For 13 crystals of two elements, the volume per atom, Poisson's ratio and transverse speed of sound were calculated with PBE using GPAW 26.7.0, and the results are collected in the following table.

| crystal | structure | volume per atom (Å³) | Poisson's ratio | transverse speed of sound (km/s) |
|---|---|---|---|---|
| SiC | rock salt | 8.397 | 0.18 | 7.1 |
| NbC | rock salt | 11.224 | 0.22 | 5.2 |
| CeB6 | Pm-3m | 9.973 | 0.22 | 4.9 |
| WO3 | ReO3 type | 14.017 | 0.27 | 4.3 |
| SiGe | P3m1 | 22.065 | 0.21 | 3.8 |
| PtRu3 | Cu3Au type | 14.159 | 0.24 | 3.6 |
| AlIr | CsCl type | 13.744 | 0.33 | 2.6 |
| NbCu | P4/mmm | 15.067 | 0.35 | 2.5 |
| Sn5C3 | P-43m | 20.721 | 0.31 | 2.4 |
| Ta3Nb | Fm-3m | 18.226 | 0.36 | 2.0 |
| MgTe | zinc blende | 34.360 | 0.34 | 1.8 |
| ZnAg3 | Cu3Au type | 17.056 | 0.37 | 1.7 |
| InS | rock salt | 22.886 | 0.41 | 1.5 |

- In these crystals, a larger volume per atom generally goes along with a lower transverse speed of sound.
- A counterexample is provided by SiGe, whose volume per atom of 22.065 Å³ is larger than the 15.067 Å³ of NbCu, while its transverse speed of sound of 3.8 km/s is higher than that of NbCu, which is 2.5 km/s.
- Of the crystals listed, MgTe has the largest volume per atom (34.360 Å³), while the smallest volume per atom belongs to SiC (8.397 Å³).